**Computed electronic permittivity and minimum direct gap across crystals that contain gallium**

Listed are 14 crystals that contain gallium together with their electronic permittivity and minimum direct gap. The numbers come from calculations with LDA, run in Quantum ESPRESSO 7.5. Be aware that the structures were not relaxed with the same method. The relaxation was done earlier with PBEsol. Unlike the other columns, the mean atomic mass comes from the formula alone and needs no calculation.

```json
[
  {"crystal": "GaAlN2", "structure": "P3m1", "mean atomic mass (u)": 31, "electronic relative permittivity": 5.10, "minimum direct gap (eV)": 2.89},
  {"crystal": "ScGaInN3", "structure": "P3m1", "mean atomic mass (u)": 45, "electronic relative permittivity": 9.55, "minimum direct gap (eV)": 1.77},
  {"crystal": "ScAlGa2N4", "structure": "P-42m", "mean atomic mass (u)": 33, "electronic relative permittivity": 5.98, "minimum direct gap (eV)": 2.93},
  {"crystal": "YAlGaN3", "structure": "P3m1", "mean atomic mass (u)": 38, "electronic relative permittivity": 6.59, "minimum direct gap (eV)": 1.84},
  {"crystal": "GaN", "structure": "wurtzite", "mean atomic mass (u)": 42, "electronic relative permittivity": 5.79, "minimum direct gap (eV)": 1.96},
  {"crystal": "ScGaN2", "structure": "P3m1", "mean atomic mass (u)": 36, "electronic relative permittivity": 6.61, "minimum direct gap (eV)": 2.31},
  {"crystal": "GaAl3N4", "structure": "P-43m", "mean atomic mass (u)": 26, "electronic relative permittivity": 4.87, "minimum direct gap (eV)": 3.34},
  {"crystal": "GaP", "structure": "zinc blende", "mean atomic mass (u)": 50, "electronic relative permittivity": 10.89, "minimum direct gap (eV)": 1.66},
  {"crystal": "Al2GaInN4", "structure": "P-42m", "mean atomic mass (u)": 37, "electronic relative permittivity": 5.62, "minimum direct gap (eV)": 1.98},
  {"crystal": "GaBN2", "structure": "R3m", "mean atomic mass (u)": 27, "electronic relative permittivity": 5.39, "minimum direct gap (eV)": 3.44},
  {"crystal": "Ga3AlN4", "structure": "P-43m", "mean atomic mass (u)": 37, "electronic relative permittivity": 5.49, "minimum direct gap (eV)": 2.40},
  {"crystal": "ScGaInN3", "structure": "Imm2", "mean atomic mass (u)": 45, "electronic relative permittivity": 6.95, "minimum direct gap (eV)": 1.43},
  {"crystal": "GaN", "structure": "zinc blende", "mean atomic mass (u)": 42, "electronic relative permittivity": 5.89, "minimum direct gap (eV)": 1.79},
  {"crystal": "GaBN2", "structure": "P3m1", "mean atomic mass (u)": 27, "electronic relative permittivity": 5.41, "minimum direct gap (eV)": 3.40}
]
```

Of all entries, GaP has the highest electronic permittivity (10.89) and GaAl3N4 has the lowest electronic permittivity (4.87). As a rough rule in this set, the higher the mean atomic mass, the higher the electronic permittivity, with some pairs breaking the pattern. Compare GaN (wurtzite) with ScGaN2. The mean atomic mass is 42 u for GaN (wurtzite) and 36 u for ScGaN2, so GaN (wurtzite) has the higher mean atomic mass. Even so, its electronic permittivity is lower: 5.79 against 6.61.